## Crystals that contain zinc: calculated Poisson's ratio and minimum direct gap

For 7 crystals that contain zinc, the table reports the Poisson's ratio and minimum direct gap. All entries come from PBE calculations that we run in VASP.

```
crystal	structure	Poisson's ratio	minimum direct gap (eV)
HfZnO3	R3c	0.297	3.406
ZnAg2SnO4	C2/m	0.367	0.528
LaZnPO	P4/nmm	0.269	0.639
Zn3HgSe4	P3m1	0.318	0.147
ZnCd3Te2Se2	Cmm2	0.331	0.452
Ca3ZnO4	R-3m	0.350	3.086
ZnGeCl6	R-3	0.279	1.435
```

Across the table, the Poisson's ratio gives no clear indication of the minimum direct gap. The highest Poisson's ratio belongs to ZnAg2SnO4 (0.367) and the lowest Poisson's ratio to LaZnPO (0.269).